**Band gap, ionisation energy, surface energy and mean nearest-neighbour distance across a set of films that contain indium**

Using PBEsol in VASP 6.6.1, band gap, ionisation energy, surface energy and mean nearest-neighbour distance were calculated for 7 films that contain indium, and the table gives the results.

```
crystal         crystal structure    film  band gap (eV)  ionisation energy (eV)  surface energy (J/m²)  mean nearest-neighbour distance (Å)
Ga2In3P5(100)                  C2  13.5 Å           1.13                    4.69                   1.10                                2.422
ScAl2InN4(110)               Imma   8.7 Å           1.44                    4.38                   1.09                                2.075
ScInN2(100)                  C2/m  20.6 Å           1.53                    4.20                   1.03                                2.238
In3SbAsP(010)                Imm2   8.7 Å           0.64                    4.70                   0.51                                2.616
In2PN(11-20)                 P3m1   7.6 Å           0.66                    5.26                   0.47                                2.205
InAs(110)             zinc blende   4.4 Å           1.51                    5.11                   0.46                                2.587
InCu3O2(0001)                R-3m   6.5 Å           0.89                    4.80                   0.11                                1.915
```

A tendency is clear: where the surface energy is higher, the ionisation energy is mostly lower. Compare Ga2In3P5(100) with ScInN2(100): Ga2In3P5(100) has the higher surface energy, 1.10 J/m² against 1.03 J/m², and still its ionisation energy (4.69 eV) is higher than that of ScInN2(100) (4.20 eV). At the top of the range, In2PN(11-20) reaches an ionisation energy of 5.26 eV. At the bottom stands ScInN2(100) with 4.20 eV.